**Calculated values of density, mean nearest-neighbour distance and formation energy across crystals of space group P4/mmm**

Using PBEsol as implemented in VASP 6.6.1, we computed the density, mean nearest-neighbour distance and formation energy of 10 crystals of space group P4/mmm. The table below summarizes these values. No calculation is needed for the mean atomic mass, which follows from the formula of each crystal.

```
crystal     mean atomic mass (u)  density (g/cm³)  mean nearest-neighbour distance (Å)  formation energy (eV/atom)
Re6GeSnC2                 133.26           16.172                                 2.21                        0.51
Hf2Fe4SnC                  88.89           11.628                                 2.51                        0.30
ZnPbBi2                   172.63           10.678                                 3.20                        0.13
BaSrBiSb5                 130.34            7.364                                 3.42                       −0.46
CsAgF2                     69.69            5.592                                 2.71                       −1.57
Sc3AlN4                    27.23            4.271                                 2.12                       −1.83
LuVPb2O6                   73.63            9.192                                 2.12                       −2.04
KScNb2O6                   36.59            4.766                                 2.14                       −2.47
CaZr2ZnO6                  38.39            4.671                                 2.21                       −2.59
NaLaTiSnO6                 42.45            5.688                                 2.12                       −2.67
```

The highest formation energy in the table belongs to Re6GeSnC2 (0.51 eV/atom), and the lowest belongs to NaLaTiSnO6 (−2.67 eV/atom). Crystals with a higher formation energy tend to have a higher mean atomic mass as well. The trend does not hold for Sc3AlN4 and NaLaTiSnO6. Although the formation energy of Sc3AlN4, −1.83 eV/atom, is higher than that of NaLaTiSnO6, −2.67 eV/atom, its mean atomic mass is lower, at 27.23 u against 42.45 u. Averaged over the 4 crystals that contain oxygen, the formation energy is −2.44 eV/atom, compared with −0.49 eV/atom for the remaining ones.